**Boron interstitials and their computed density of states near the Fermi level, defect formation energy and maximum shift of a host atom**

For 10 boron interstitials, we calculated density of states near the Fermi level, defect formation energy and maximum shift of a host atom with PBE as implemented in the unnamed code, and the results are collected below.

| crystal | crystal structure | defect | DOS within 0.4 eV of the Fermi level (states/eV per atom) | defect formation energy (eV) | max. shift of a host atom (Å) |
|---|---|---|---|---|---|
| TiSi | Pnma | B interstitial, cell of 33 atoms | 0.440 | 1.37 | 0.23 |
| HfAl2 | P6_3/mmc | B interstitial, cell of 37 atoms | 0.369 | 2.18 | 0.57 |
| PtRh | P4/mmm | B interstitial, cell of 33 atoms | 1.569 | −0.32 | 0.12 |
| Mo3B2 | P4/mbm | B interstitial, cell of 31 atoms | 0.535 | 2.82 | 0.38 |
| ZrTi3N4 | Cmmm | B interstitial, cell of 33 atoms | 0.377 | 4.11 | 1.36 |
| Ta2VB6 | R-3m | B interstitial, cell of 37 atoms | 0.389 | 5.42 | 0.76 |
| Al4Cu3 | C2/m | B interstitial, cell of 36 atoms | 0.321 | 0.76 | 0.41 |
| TiZn2Ni2Au | P4mm | B interstitial, cell of 25 atoms | 0.624 | 0.31 | 0.37 |
| Co2Si | Pnma | B interstitial, cell of 25 atoms | 0.833 | 1.39 | 0.29 |
| ZrSi2 | Cmcm | B interstitial, cell of 31 atoms | 0.376 | 2.49 | 0.29 |

The maximum shift of a host atom runs from 0.12 Å for the B interstitial in PtRh up to 1.36 Å for the B interstitial in ZrTi3N4. The maximum shift of a host atom and the defect formation energy tend to go up together: where the maximum shift of a host atom is larger, the defect formation energy is mostly higher as well.

Look at the B interstitial in Al4Cu3 and the B interstitial in ZrSi2 to see that the rule is not strict: the B interstitial in Al4Cu3 has a larger maximum shift of a host atom (0.41 Å against 0.29 Å), but a lower defect formation energy (0.76 eV against 2.49 eV). The same thing happens with the B interstitial in HfAl2 and the B interstitial in Mo3B2. Here the B interstitial in HfAl2 has the larger maximum shift of a host atom, 0.57 Å against 0.38 Å, yet its defect formation energy is lower: 2.18 eV for the B interstitial in HfAl2 and 2.82 eV for the B interstitial in Mo3B2. We treat neutral defects only, with energies given for exchange of atoms with the pure elements.